Calculated elastic constant C44, volume per atom and Young's modulus for crystals that contain indium

The table lists the elastic constant C44, volume per atom and Young's modulus of 16 crystals that contain indium, calculated with SevenNet-0 in SevenNet. We obtain the mean atomic mass from the formula, not from the calculations.

| crystal | structure | C44 (GPa) | mean atomic mass (u) | volume per atom (Å³) | Young's modulus (GPa) |
|---|---|---|---|---|---|
| Al3InO6 | R3 | 84 | 29.2 | 9.709 | 248.31 |
| AlGaInN3 | I4mm | 81 | 42.3 | 11.281 | 187.89 |
| Al4InN5 | R3m | 73 | 29.3 | 11.676 | 226.10 |
| Sc3InN4 | Pm-3m | 108 | 38.2 | 11.885 | 260.71 |
| ScAlIn2O6 | P-6m2 | 70 | 39.8 | 12.283 | 167.85 |
| Sc3InO6 | R3 | 69 | 34.6 | 12.296 | 176.37 |
| LuScAlInO6 | R3 | 42 | 45.8 | 12.835 | 164.37 |
| InCu4Ag | F-43m | 32 | 79.5 | 14.435 | 76.39 |
| Sc4InN5 | R3m | 40 | 36.5 | 14.949 | 127.12 |
| Li3In | Cu3Au type | 18 | 33.9 | 18.611 | 22.16 |
| In8Cu5Au3 | P-3m1 | 20 | 114.2 | 20.630 | 40.94 |
| Ca3InO | Pm-3m | 36 | 50.2 | 23.073 | 75.78 |
| ScIn3 | Cu3Au type | 9 | 97.4 | 23.408 | 21.25 |
| InCu2BTe4 | I-4 | 17 | 95.4 | 26.441 | 35.63 |
| In2AsP | R3m | 20 | 83.9 | 27.901 | 58.06 |
| In2Cd | antifluorite | 8 | 114.0 | 28.433 | 15.19 |

The table shows a tendency for the Young's modulus to increase with the elastic constant C44. AlGaInN3 breaks the pattern relative to Al4InN5. Its elastic constant C44 is higher (81 GPa against 73 GPa), and still its Young's modulus is lower (187.89 GPa against 226.10 GPa). The elastic constant C44 peaks at 108 GPa for Sc3InN4 and bottoms out at 8 GPa for In2Cd. Of the crystals, 4 contain nitrogen. Their mean elastic constant C44 is 76 GPa, compared with 35 GPa for the rest.